## Table of Poisson's ratio, Young's modulus, density and elastic constant C33 for crystals of two elements

I used GPAW 26.7.0 with PBEsol to calculate the Poisson's ratio, Young's modulus, density and elastic constant C33 for 6 crystals of two elements. The table gives the values I obtained.

| crystal | Poisson's ratio | Young's modulus (GPa) | density (g/cm³) | C33 (GPa) |
|---|---|---|---|---|
| SiC (P6_3mc) | 0.1755 | 434.4 | 3.20 | 545 |
| HfO2 (P4_2/nmc) | 0.3258 | 220.0 | 10.67 | 348 |
| NiO (R-3m) | 0.3499 | 205.3 | 7.08 | 290 |
| AlF3 (R-3c) | −0.0177 | 119.5 | 3.16 | 166 |
| SnP (P-3m1) | 0.3445 | 46.9 | 5.04 | 77 |
| GeO2 (P4_12_12) | 0.0657 | 48.7 | 3.93 | 42 |

When I compared the Poisson's ratio with the density, a higher Poisson's ratio was most of the time linked to a higher density. An example that breaks the pattern is SiC compared with GeO2. Its Poisson's ratio (0.1755) is higher than that of GeO2 (0.0657), and still its density (3.20 g/cm³) is lower than the 3.93 g/cm³ of GeO2. Averaged over the 3 crystals that contain oxygen, the density is 7.23 g/cm³. For the remaining crystals the average is 3.80 g/cm³. The density ranges from 3.16 g/cm³ for AlF3 to 10.67 g/cm³ for HfO2.